The following table gives the electron affinity and ionisation energy for 9 films that contain tin. These values come from LDA calculations carried out in SIESTA 5.4.2. The crystal structures had been relaxed with PBEsol before these calculations.

| crystal | crystal structure | film | electron affinity (eV) | ionisation energy (eV) |
|---|---|---|---|---|
| GeSn2C(100) | Pmn2_1 | 3.9 Å | 3.980 | 4.75 |
| Na2CdSnTe4(100) | I-42m | 12.3 Å | 4.840 | 5.56 |
| GeSnSeS(11-20) | R3m | 4.0 Å | 3.911 | 4.94 |
| SiSn(010) | Amm2 | 8.4 Å, H-capped | 3.498 | 4.63 |
| Sn4PbSe5(100) | I4/mmm | 8.5 Å | 4.026 | 4.71 |
| SnO2(001) | P4_2/mnm | 4.8 Å | 6.027 | 6.36 |
| Si3Ge2Sn(11-20) | P3m1 | 6.0 Å, H-capped | 3.398 | 4.80 |
| Si2GeSn(11-20) | R3m | 8.1 Å, H-capped | 3.533 | 4.64 |
| Cd2SnO4(010) | Pbam | 14.9 Å | 5.668 | 6.18 |

SnO2(001) has the highest ionisation energy in the table, and SiSn(010) has the lowest ionisation energy. Crystals with a higher ionisation energy tend to have a larger electron affinity as well. GeSnSeS(11-20) departs from this trend. Its ionisation energy is higher than that of Sn4PbSe5(100) (4.94 eV against 4.71 eV), yet its electron affinity is smaller (3.911 eV against 4.026 eV). Averaged over the 3 crystals that contain silicon, the ionisation energy is 4.69 eV, against 5.42 eV for the other crystals.